**Worked example: density and volume per atom of crystals of space group P4/mmm**

Here the density and volume per atom of 11 crystals of space group P4/mmm are shown. Each value was calculated in the unnamed code, with PBE as the method.

| crystal | density (g/cm³) | volume per atom (Å³) |
|---|---|---|
| Tl3MoSb2 | 10.0 | 26.31 |
| LiPd2N3 | 6.2 | 11.65 |
| Ta2PtS4 | 5.2 | 31.18 |
| RbHg | 3.5 | 67.97 |
| SrOs | 10.7 | 21.64 |
| Nb2Si2O | 4.4 | 19.28 |
| In4O | 6.4 | 24.73 |
| PtSn2Te3 | 7.0 | 32.17 |
| NaBe | 1.5 | 17.67 |
| SrZr2O3 | 4.1 | 21.32 |
| Rh5Ir | 13.9 | 14.12 |

If the density and the volume per atom of the crystals are compared, no clear pattern is found. The relation used here is simple: density is the mean atomic mass divided by the volume per atom. For a mass in u and a volume in Å³, the value in g/cm³ is found by multiplying by 1.6605. For Rh5Ir, the density is highest in the table, at 13.9 g/cm³. For NaBe, it is lowest, at 1.5 g/cm³.